### Computed longitudinal speed of sound and basal-plane lattice thermal conductivity at 300 K for crystals that contain tellurium

Calculated longitudinal speed of sound and basal-plane lattice thermal conductivity at 300 K (method PBEsol, code unnamed) are tabulated for 8 crystals that contain tellurium.

```
crystal,longitudinal speed of sound (km/s),basal-plane lattice thermal conductivity at 300 K (W/(m K))
MgHg2Te3 (P3m1),2.937,1.91
MgCd5Te4Se2 (P3m1),3.341,3.59
Zn2Cd2Te3Se (P3m1),3.446,2.48
Cd5Te2Se2S (R3m),3.456,4.06
GaAgTe2 (I-42d),3.492,2.77
Zn4Te2SeS (P3m1),4.162,8.20
Mg2Cd2TeS3 (R3m),4.285,5.29
Mg2Zn2TeS3 (P3m1),4.796,5.91
```

Across the table, longitudinal speed of sound and basal-plane lattice thermal conductivity at 300 K largely rise together. The trend does not hold for Zn2Cd2Te3Se compared with MgCd5Te4Se2. With a longitudinal speed of sound of 3.446 km/s against 3.341 km/s, Zn2Cd2Te3Se still has the lower basal-plane lattice thermal conductivity at 300 K, 2.48 W/(m K) against 3.59 W/(m K). The mean longitudinal speed of sound is 4.175 km/s for the 4 crystals that contain sulfur and 3.304 km/s for all others.